# Densities of crystals that contain tantalum

Below are calculated values of the densities for 14 crystals that contain tantalum. The method throughout was PBE, run in the unnamed code. The mean atomic mass is not a calculated result. It follows directly from the formula.

\begin{tabular}{lrrr}
\hline
crystal & structure & mean atomic mass (u) & density (g/cm³) \\
\hline
TaVO4 & Cmc2\_1 & 49.31 & 6.7 \\
TiTaAlC & P-3m1 & 66.95 & 7.8 \\
ScTaPb2O6 & Fm-3m & 73.63 & 8.9 \\
TaNb4N5 & R-3m & 62.26 & 9.6 \\
TiTaN2 & Imm2 & 64.21 & 10.3 \\
TaVC2 & P4/mmm & 63.98 & 10.4 \\
HfTi2Ta2NbN6 & Pmm2 & 67.76 & 10.6 \\
TaMo3 & P4/mmm & 117.20 & 11.9 \\
TaMo3 & Pmma & 117.20 & 11.9 \\
TaCo8NiW2 & Pmm2 & 89.90 & 12.7 \\
TaNb3W4Mo4 & Cm & 131.57 & 13.2 \\
TaCo3Rh3W & P-4m2 & 106.29 & 13.3 \\
HfTaC2 & R-3m & 95.87 & 13.5 \\
TaWMo2 & Cmm2 & 139.17 & 14.1 \\
\hline
\end{tabular}

Density runs from 6.7 g/cm³ for TaVO4 up to 14.1 g/cm³ for TaWMo2. By and large, the density rises with the mean atomic mass. Crystals whose mean atomic mass is higher tend to have a density that is higher.

Compare ScTaPb2O6 and TaVC2. Although ScTaPb2O6 has the higher mean atomic mass (73.63 u, with 63.98 u for TaVC2), its density is lower, at 8.9 g/cm³ against 10.4 g/cm³. Volume per atom explains it: 13.759 Å³ for ScTaPb2O6 and 10.263 Å³ for TaVC2. That difference outweighs the heavier atoms of ScTaPb2O6, so ScTaPb2O6 ends up the less dense of the two. Taking only the 4 crystals that contain tungsten gives a mean density of 13.3 g/cm³. The rest of the table gives 10.2 g/cm³.

Not all of these crystals need exist outside calculations. Some are purely hypothetical, and these results say nothing about whether they can be made.